Computed density of states near the Fermi level, Debye temperature and maximum zone-centre phonon frequency without LO shift across crystals that contain tin

Here are 14 crystals that contain tin with their density of states near the Fermi level, Debye temperature and maximum zone-centre phonon frequency without LO shift, all calculated with LDA in CP2K.

```
crystal      structure  DOS within 0.2 eV of the Fermi level (states/eV per atom)  elastic Debye temperature (K)  max. phonon at Γ, no LO shift (cm⁻¹)
SnSb2Te2Se2       R-3m                                                        0.3                         204.72                                 166.1
GeSn          wurtzite                                                        0.0                         277.17                                 240.4
SiSn              R-3m                                                        0.2                         279.05                                 392.1
SiGe4Sn5            Cm                                                        0.0                         285.52                                 364.5
ZnNiSn2          P-3m1                                                        0.4                         285.94                                 241.3
ZnSn3S4          Pm-3m                                                        0.2                         294.85                                 156.3
Ge4Sn            I-4m2                                                        0.0                         320.11                                 277.7
GeSn2C           P-4m2                                                        0.1                         335.03                                 491.5
Ge5Sn2C            R3m                                                        0.1                         344.00                                 604.8
Si4GeSn3            P2                                                        0.0                         352.05                                 428.5
Ca6SnBiN2        Fm-3m                                                        0.4                         378.53                                 411.0
Si3Sn2C           P3m1                                                        0.1                         395.29                                 721.5
Si3Sn             R-3m                                                        0.5                         429.36                                 508.1
Si2Ge2SnC         Imm2                                                        0.2                         468.40                                 792.6
```

SnSb2Te2Se2 has the lowest Debye temperature, 204.72 K, and Si2Ge2SnC the highest, 468.40 K. As a rule, though not a strict one, a crystal with a higher Debye temperature also has a higher maximum zone-centre phonon frequency without LO shift. Against this tendency, ZnSn3S4 has a higher Debye temperature than SiSn (294.85 K against 279.05 K) and yet a lower maximum zone-centre phonon frequency without LO shift (156.3 cm⁻¹ against 392.1 cm⁻¹).